What you see in the table are the density of states near the Fermi level and formation energy of 15 crystals of space group P2_1/m, calculated with PBEsol using GPAW. Keep in mind that the mean atomic mass comes from the formula, not from the calculations.

```
crystal   DOS within 0.2 eV of the Fermi level (states/eV per atom)  formation energy (eV/atom)  mean atomic mass (u)
CuAg                                                          0.275                      0.0769                 85.71
PbBi                                                          0.515                      0.0224                208.09
W3Mo                                                          0.492                     -0.0027                161.87
CsRb                                                          1.025                     -0.0073                109.19
MgSb2                                                         0.330                     -0.0977                 89.27
Ti2AlCu                                                       0.744                     -0.2073                 46.57
CoRuB2                                                        0.539                     -0.3052                 45.41
NiRuGe2                                                       0.421                     -0.3213                 76.26
PdPt2Si                                                       0.440                     -0.3816                131.17
NiPdSn2                                                       0.312                     -0.4092                100.63
NiPtGe2                                                       0.351                     -0.4530                 99.76
VPt2Si                                                        0.731                     -0.4683                117.30
NbVC                                                          0.594                     -0.4706                 51.95
HfNbSiGe                                                      0.425                     -0.6495                 93.03
TiIrSi2                                                       0.536                     -0.6691                 74.06
```

If you scan the density of states near the Fermi level column, the top value belongs to CsRb with 1.025 states/eV per atom and the bottom value to CuAg with 0.275 states/eV per atom. In this table there is no clear connection between the formation energy and the density of states near the Fermi level. Averaged over the 3 crystals that contain nickel, the density of states near the Fermi level is 0.361 states/eV per atom. Over the remaining crystals it is 0.554 states/eV per atom.